CP2K calculations at the PBE+D3 level supplied the lattice parameter a, band gap and bulk modulus of the 11 crystals of space group P-43m collected here.

| crystal | a (Å) | band gap (eV) | bulk modulus (GPa) |
|---|---|---|---|
| CdHg3Te4 | 6.58 | 0.000 | 39.16 |
| Cd3HgTe4 | 6.56 | 0.273 | 39.50 |
| CuAg3I4 | 6.43 | 1.011 | 33.16 |
| In4SbAs3 | 6.27 | 0.000 | 48.45 |
| Cd4Se3S | 6.07 | 0.657 | 52.53 |
| Ga4Sb3P | 6.02 | 0.000 | 52.65 |
| Cd4SeS3 | 5.94 | 0.918 | 57.20 |
| Ga4SbAs3 | 5.85 | 0.000 | 56.63 |
| Al4SbAs3 | 5.83 | 0.822 | 64.37 |
| Ga4SbP3 | 5.66 | 0.253 | 68.52 |
| B4SbAs3 | 4.92 | 1.063 | 119.04 |

Where the lattice parameter a is larger, the bulk modulus is usually lower. The rule does not hold for every pair. CdHg3Te4 has a larger lattice parameter a than CuAg3I4 (6.58 Å against 6.43 Å), yet a higher bulk modulus (39.16 GPa against 33.16 GPa). No other crystal in the table reaches the bulk modulus of B4SbAs3, 119.04 GPa, and none falls below that of CuAg3I4, 33.16 GPa. Replacing one element, step by step, by the one below it in the same group lowers the bulk modulus throughout: B4SbAs3 119.04 GPa, Al4SbAs3 64.37 GPa, Ga4SbAs3 56.63 GPa, In4SbAs3 48.45 GPa. Among the 6 crystals that contain antimony, the mean bulk modulus is 68.28 GPa, compared with 44.31 GPa among the others.

The band gaps from PBE+D3 are usually smaller than the measured ones.